### Crystals that contain potassium: Debye temperature, formation energy, effective electron mass and refractive index from calculation

For 6 crystals that contain potassium, the Debye temperature, formation energy, effective electron mass and refractive index were computed with LDA in VASP, and the results appear in the table.

| crystal | elastic Debye temperature (K) | formation energy (eV/atom) | electron mass (mₑ) | long-wavelength refractive index |
|---|---|---|---|---|
| CsK3Cl4 (Im-3m) | 246.79 | -2.0779 | 0.39 | 1.705 |
| CsK2Cl3 (C2/m) | 229.59 | -2.0865 | 0.40 | 1.714 |
| Cs3KCl4 (Im-3m) | 201.96 | -2.1240 | 0.44 | 1.751 |
| Cs5KCl6 (C2/m) | 195.45 | -2.1417 | 0.48 | 1.762 |
| KNaTe (P4/nmm) | 190.32 | -1.0170 | 0.21 | 2.115 |
| K2SnBiAsS6 (P3) | 224.89 | -0.7183 | 0.65 | 2.682 |

The Debye temperature ranged from 190.32 K for KNaTe to 246.79 K for CsK3Cl4. The Debye temperature and the refractive index tended to move in opposite directions in this table. One exception was K2SnBiAsS6 compared with Cs5KCl6. Its Debye temperature was higher, at 224.89 K versus 195.45 K, but its refractive index, at 2.682, was higher than the 1.762 of Cs5KCl6.